Crystals of space group Cm: calculated density, bulk modulus and volume per atom

Using MACE 0.3.16 with MACE-MPA-0, we obtained the density, bulk modulus and volume per atom of 8 crystals of space group Cm, listed below.

| crystal | density (g/cm³) | bulk modulus (GPa) | volume per atom (Å³) |
|---|---|---|---|
| Al2Ga3Sb3As2 | 4.8 | 53 | 27.088 |
| HfSn3Se2S6 | 4.9 | 33 | 24.961 |
| Ga3BAs3N | 5.1 | 58 | 18.539 |
| VMn2BiO7 | 5.7 | 93 | 12.872 |
| AlGa3In2As5P | 4.8 | 61 | 25.080 |
| TaNb3VN5 | 9.1 | 361 | 10.574 |
| BaSrAl7Ga | 3.5 | 54 | 22.713 |
| Cu2HgSiTe3Se | 6.1 | 47 | 27.658 |

TaNb3VN5 shows the highest bulk modulus in the table, at 361 GPa, while HfSn3Se2S6 shows the lowest, at 33 GPa. Crystals with a higher bulk modulus tend to have a smaller volume per atom. For Al2Ga3Sb3As2 and HfSn3Se2S6 the pattern is reversed: Al2Ga3Sb3As2 leads in bulk modulus (53 GPa against 33 GPa), yet its volume per atom is larger (27.088 Å³ against 24.961 Å³).